The minimum direct gaps shown here were calculated for 15 crystals that contain strontium with GPAW at the HSE06@PBE level. Before these calculations, the structures were relaxed with PBEsol. The mean atomic mass needs no calculation, since it follows from each formula.

| crystal | structure | mean atomic mass (u) | minimum direct gap (eV) |
|---|---|---|---|
| SrF2 | fluorite | 42 | 9.206 |
| KSrCO3F | P-6m2 | 29 | 5.998 |
| SrHfO3 | P4/mbm | 63 | 5.705 |
| Sr3LaTa3O12 | R3m | 60 | 5.022 |
| Ba3SrNb2O9 | P-3m1 | 55 | 4.973 |
| SrH2 | Pnma | 30 | 4.971 |
| SrZrHfPbO6 | F-43m | 66 | 4.696 |
| BaSrO2 | P-6m2 | 64 | 4.478 |
| SrZr2SnO6 | Amm2 | 48 | 4.413 |
| Sr2ZnMoO6 | I4/m | 43 | 4.320 |
| SrLi2SnS4 | I-42m | 44 | 3.561 |
| Sr2HfPbO6 | Pmm2 | 66 | 2.805 |
| BaSrNCl | R3m | 69 | 2.576 |
| Sr4As2O | I4/mmm | 74 | 1.995 |
| Sr5As3H | P6_3/mcm | 74 | 1.385 |

- A larger minimum direct gap tends to come with a lower mean atomic mass.
- Compare SrHfO3 and Sr2ZnMoO6. With 5.705 eV, the minimum direct gap of SrHfO3 is larger than the 4.320 eV of Sr2ZnMoO6, yet its mean atomic mass, 63 u, is higher than 43 u.
- The tendency likewise fails for SrZrHfPbO6 and SrLi2SnS4. With 4.696 eV against 3.561 eV, SrZrHfPbO6 has the larger minimum direct gap, while its mean atomic mass (66 u) is higher than that of SrLi2SnS4 (44 u).
- The largest minimum direct gap belongs to SrF2 with 9.206 eV, the smallest minimum direct gap to Sr5As3H with 1.385 eV.